Calculated volume per atom, bulk modulus and longitudinal speed of sound of crystals that contain calcium

For this exercise we computed the volume per atom, bulk modulus and longitudinal speed of sound of 9 crystals that contain calcium with PBEsol, using VASP 6.6.1, and collected the results in the following table.

| crystal | structure | volume per atom (Å³) | bulk modulus (GPa) | longitudinal speed of sound (km/s) |
|---|---|---|---|---|
| Ca3MgO4 | Pm-3m | 12.7 | 122.56 | 8.35 |
| CaHF | P4/nmm | 13.2 | 63.30 | 6.70 |
| CaAg2S2 | P-3m1 | 19.8 | 70.85 | 4.55 |
| Ca12SiSn3O4 | Im-3m | 21.4 | 61.17 | 5.95 |
| SrCa2BiN | P4/mmm | 24.5 | 54.70 | 4.68 |
| CaSnTe2 | P4/mmm | 31.4 | 43.78 | 3.72 |
| Ca3GeAs | Pm-3m | 32.1 | 34.84 | 4.71 |
| CaPbTe2 | P4/mmm | 32.6 | 42.56 | 3.40 |
| Ca3Bi2 | P-3m1 | 33.8 | 32.69 | 3.13 |

If you plot the volume per atom against the bulk modulus, most points follow a falling trend, so a higher bulk modulus usually means a smaller volume per atom. Contrary to this tendency, CaAg2S2 has a higher bulk modulus than CaHF (70.85 GPa against 63.30 GPa), while its volume per atom is larger (19.8 Å³ against 13.2 Å³). As for the bulk modulus, the two ends of the range are marked by Ca3MgO4 with 122.56 GPa and by Ca3Bi2 with 32.69 GPa.